Calculated distance to the site's neighbours and change in volume per atom for palladium-doped crystals

Below you'll find 14 palladium-doped crystals with their distance to the site's neighbours and change in volume per atom. These are calculated values. The method was r2SCAN, run in the unnamed code.

```
crystal	crystal structure	defect	mean distance to neighbours (Å)	change in volume (%)
Ag	fcc	Pd-doped, cell of 27 atoms	2.8794	-0.7
InCuSe2	I-42d	Pd-doped, cell of 32 atoms	2.4881	-1.8
AlRu	CsCl type	Pd-doped, cell of 32 atoms	2.5981	0.7
TiN	rock salt	Pd-doped, cell of 54 atoms	2.3111	1.0
SrCuAs	P6_3/mmc	Pd-doped, cell of 24 atoms	2.5202	0.8
ZnS	P6_3mc	Pd-doped, cell of 36 atoms	2.3889	0.3
LaIrSi3	I4mm	Pd-doped, cell of 25 atoms	2.4455	0.3
MgO	rock salt	Pd-doped, cell of 54 atoms	2.2077	1.2
HfN	rock salt	Pd-doped, cell of 32 atoms	2.4356	1.1
CoMo3B3	Cmcm	Pd-doped, cell of 42 atoms	2.1566	1.4
RuO2	P4_2/mnm	Pd-doped, cell of 24 atoms	2.0382	0.6
CuAgHgSnTe4	I-4	Pd-doped, cell of 40 atoms	2.6167	0.3
ZnTe	wurtzite	Pd-doped, cell of 36 atoms	2.6384	-0.4
SiC	P6_3mc	Pd-doped, cell of 48 atoms	2.0692	1.3
```

Pd-doped CoMo3B3 has the largest change in volume per atom in the table, at 1.4 %. Pd-doped InCuSe2 has the smallest, at −1.8 %. Crystals with a larger distance to the site's neighbours mostly have a smaller change in volume per atom. It is a tendency, not a strict rule. Compare Pd-doped SrCuAs with Pd-doped ZnS. Pd-doped SrCuAs has the larger distance to the site's neighbours of the two, 2.5202 Å against 2.3889 Å. Its change in volume per atom is still larger, 0.8 % against 0.3 %. 3 crystals in the table contain copper. Their mean change in volume per atom is −0.2 %, against 0.6 % for the others.